# Results for point defects in crystals that contain tungsten: substitution energy, change in volume per atom and distance to the site's neighbours

Computed values of the substitution energy, change in volume per atom and distance to the site's neighbours are given for 13 point defects in crystals that contain tungsten. We used PET-OMat-S+D3(BJ) within UPET.

```
crystal   crystal structure                                                                defect  substitution energy (eV)  change in volume (%)  mean distance to neighbours (Å)
WTeSe                  P3m1                                            Nb-doped, cell of 36 atoms                      -1.3                   0.1                            2.597
W2TeSeS2               P3m1                                            Nb-doped, cell of 24 atoms                      -1.0                   0.6                            2.603
WMoSe4                P-6m2  Cr-doped, −1.2% biaxial strain in the (0001) plane, cell of 24 atoms                       0.6                  -0.4                            2.441
W4SeS7                 P3m1                                            Ta-doped, cell of 48 atoms                      -0.8                   0.3                            2.435
WMoSeS3                P3m1                                            Cr-doped, cell of 24 atoms                       0.8                  -1.2                            2.321
WTeS                  P-3m1  I-doped, −2.25% biaxial strain in the (0001) plane, cell of 24 atoms                       0.7                   0.0                            2.741
WSeS                   P3m1                                            Cl-doped, cell of 36 atoms                       0.3                  -0.3                            2.498
W4Te3Se5               P3m1                                            Nb-doped, cell of 36 atoms                      -1.2                   0.3                            2.664
WMo3S8                 Pmm2                                            Re-doped, cell of 24 atoms                       1.3                  -0.2                            2.393
WMoSe2S2               P3m1                                            Te-doped, cell of 24 atoms                       1.1                   2.9                            2.694
W2Se3S                 P3m1                                            Bi-doped, cell of 24 atoms                       2.5                   3.5                            2.829
WMoSe3S                P3m1     P-doped, −2% biaxial strain in the (0001) plane, cell of 24 atoms                       0.8                  -0.8                            2.450
WSe2               P6_3/mmc                                            Ir-doped, cell of 24 atoms                       2.5                   0.2                            2.555
```

A larger distance to the site's neighbours usually goes with a larger change in volume per atom in this set. The trend does not hold for I-doped WTeS and Ta-doped W4SeS7. I-doped WTeS has a distance to the site's neighbours of 2.741 Å, which is larger than the 2.435 Å of Ta-doped W4SeS7. Its change in volume per atom of 0.0 % is still smaller than the 0.3 % of Ta-doped W4SeS7. The change in volume per atom spans from -1.2 % for Cr-doped WMoSeS3 to 3.5 % for Bi-doped W2Se3S.